What you see in the table are the longitudinal speeds of sound of 8 crystals of space group Imm2 that contain platinum, calculated with EAM using LAMMPS 22 Jul 2025. The mean atomic mass is just the formula's atomic masses averaged, so it is not an output of the calculations.

```json
[
  {"crystal": "CoNiPt", "mean atomic mass (u)": 104.2, "longitudinal speed of sound (km/s)": 4.4},
  {"crystal": "Ni2PdPt2", "mean atomic mass (u)": 122.8, "longitudinal speed of sound (km/s)": 4.3},
  {"crystal": "CoNi2Pt2", "mean atomic mass (u)": 113.3, "longitudinal speed of sound (km/s)": 4.2},
  {"crystal": "FeNi2Pt2", "mean atomic mass (u)": 112.7, "longitudinal speed of sound (km/s)": 4.1},
  {"crystal": "CoCu3Pt3", "mean atomic mass (u)": 119.3, "longitudinal speed of sound (km/s)": 3.9},
  {"crystal": "TiAu3Pt5", "mean atomic mass (u)": 179.4, "longitudinal speed of sound (km/s)": 3.7},
  {"crystal": "TiAu7Pt", "mean atomic mass (u)": 180.2, "longitudinal speed of sound (km/s)": 3.3},
  {"crystal": "ZrAu7Pt", "mean atomic mass (u)": 185.0, "longitudinal speed of sound (km/s)": 3.2}
]
```

The longitudinal speed of sound and the mean atomic mass mostly pull in opposite directions here. Where the longitudinal speed of sound is higher, the mean atomic mass is usually lower. Not every pair fits. For Ni2PdPt2 the longitudinal speed of sound is 4.3 km/s and for FeNi2Pt2 it is 4.1 km/s, so Ni2PdPt2 is ahead there. Its mean atomic mass, however, is higher: 122.8 u for Ni2PdPt2, 112.7 u for FeNi2Pt2. A quick split helps here: the 3 crystals that contain gold come to 3.4 km/s in mean longitudinal speed of sound, the others to 4.2 km/s.